Using FLEUR with LDA, the band gaps were calculated for 7 crystals that contain lithium. The table below shows what came out. The crystal structures used here were relaxed beforehand with a different method, HSE06. Unlike the other columns, the mean atomic mass needs no calculation of this kind. We can work it out from the formula alone.

| crystal | mean atomic mass (u) | band gap (eV) |
|---|---|---|
| Li2O (Pnma) | 9.96 | 5.786 |
| Li3NbO4 (I-43m) | 22.22 | 4.056 |
| LiGaS2 (I-42d) | 35.20 | 2.828 |
| Li3Sb (Fm-3m) | 35.65 | 0.736 |
| Li3BiO4 (I-43m) | 36.72 | 1.317 |
| Na2LiSb (Heusler) | 43.67 | 0.617 |
| LiGaSeS (I2_12_12_1) | 46.92 | 2.380 |

The band gap spans a range from 0.617 eV for Na2LiSb up to 5.786 eV for Li2O. These are the smallest and largest values in the table. There is a tendency in the table: where the band gap is larger, the mean atomic mass is usually lower. It is a tendency, not a strict law, so some crystals may not follow it. One exception is given by LiGaSeS and Li3Sb, with values of band gap of 2.380 eV and 0.736 eV and values of mean atomic mass of 46.92 u and 35.65 u. Here the crystal with the larger band gap, LiGaSeS, has the higher mean atomic mass.